# Crystals that contain carbon: minimum direct gaps

We compute the minimum direct gaps of 8 crystals that contain carbon with r2SCAN0, using VASP 6.6.1, and collect the results in the table. Before these calculations, we relax the crystal structures with HSE06+D3. We derive the mean atomic mass from the formula, not from the calculations.

| crystal | structure | mean atomic mass (u) | minimum direct gap (eV) |
|---|---|---|---|
| CO2 | rutile | 14.7 | 9.86 |
| CO2 | Pnma | 14.7 | 9.57 |
| CO2 | Pbcn | 14.7 | 9.47 |
| FeC5O5 | C2/c | 17.8 | 5.88 |
| H4CSN2 | Pmc2_1 | 9.5 | 5.58 |
| CS2 | rutile | 25.4 | 5.00 |
| Se2C | P4_2/mnm | 56.7 | 4.17 |
| H7C11N | P2_1/c | 8.1 | 3.70 |

At 9.86 eV, the minimum direct gap of CO2 (rutile) exceeds that of every other crystal here, and at 3.70 eV, the minimum direct gap of H7C11N falls below all the rest. The mean atomic mass does not follow the minimum direct gap in any clear way here. For the 4 crystals that contain oxygen, the mean minimum direct gap is 8.70 eV, while the remaining crystals average 4.61 eV.